### Sulfur-doped crystals, calculated change in volume per atom and distance to the site's neighbours

Each row gives change in volume per atom and distance to the site's neighbours for one of 8 sulfur-doped crystals. The values come from GFN1-xTB calculations in tblite 0.8.0.

```
crystal       crystal structure                     defect  change in volume (%)  mean distance to neighbours (Å)
Ti4CN3                   P4/mmm  S-doped, cell of 32 atoms                 3.897                            2.318
Al4AsP3                     R3m  S-doped, cell of 32 atoms                 1.412                            2.398
Al2Ga3P5                    R3m  S-doped, cell of 30 atoms                 1.266                            2.448
AlGa2As3                 Cmc2_1  S-doped, cell of 24 atoms                 0.928                            2.411
In3As2P                    Pmm2  S-doped, cell of 24 atoms                 0.875                            2.604
AlGaIn4As2P4               C222  S-doped, cell of 24 atoms                 0.781                            2.605
GaAlAs2                  Pmn2_1  S-doped, cell of 32 atoms                 0.627                            2.450
BP                  zinc blende  S-doped, cell of 32 atoms                 0.394                            2.027
```

In this table the change in volume per atom and the distance to the site's neighbours show no clear relation. The distance to the site's neighbours ranges from 2.027 Å for S-doped BP to 2.605 Å for S-doped AlGaIn4As2P4.